Results for films with (100) faces that contain platinum: surface energy and mean nearest-neighbour distance

The table below lists the surface energy and mean nearest-neighbour distance I have calculated so far for 15 films with (100) faces that contain platinum, using PET-OMat-S in UPET.

```
crystal          crystal structure    film  surface energy (J/m²)  mean nearest-neighbour distance (Å)
Mn2PtRuP2(100)              Pmn2_1   3.6 Å                   1.51                                2.432
Ti2PdPtSi2(100)             Pmn2_1   3.8 Å                   1.95                                2.509
Au5Pt(100)                    C2/m   7.1 Å                   0.79                                2.889
Fe2PdPt(100)                I4/mmm   7.6 Å                   2.01                                2.624
HgPtPb4(100)                  I422  11.3 Å                   0.29                                2.949
NiPtGe2(100)                Pmn2_1   3.7 Å                   0.81                                2.467
Ni3Pt2(100)                   C2/m   7.5 Å                   2.40                                2.522
PdPtSiGe(100)               Pmn2_1   8.9 Å                   1.14                                2.436
Pt2Si(100)                  I4/mmm   6.0 Å                   1.45                                2.451
AlNiPtAs(100)               Pmn2_1   7.4 Å                   1.12                                2.383
Pt2SiGe(100)                  Pmma   7.3 Å                   0.52                                2.466
GaPt2Sb(100)                Pmn2_1   5.7 Å                   0.87                                2.553
Hf4CdPt(100)                  C2/m  22.6 Å                   2.09                                2.884
VPt2(100)                     Immm   9.6 Å                   2.27                                2.598
CoNi3Pt2(100)                 C2/m  19.2 Å                   1.42                                2.538
```

I looked for a trend between mean nearest-neighbour distance and surface energy but found none that is clear in these data. Although Pt2Si(100) (2.451 Å) and Pt2SiGe(100) (2.466 Å) are nearly equal in mean nearest-neighbour distance, they differ clearly in surface energy, with 1.45 J/m² and 0.52 J/m² respectively.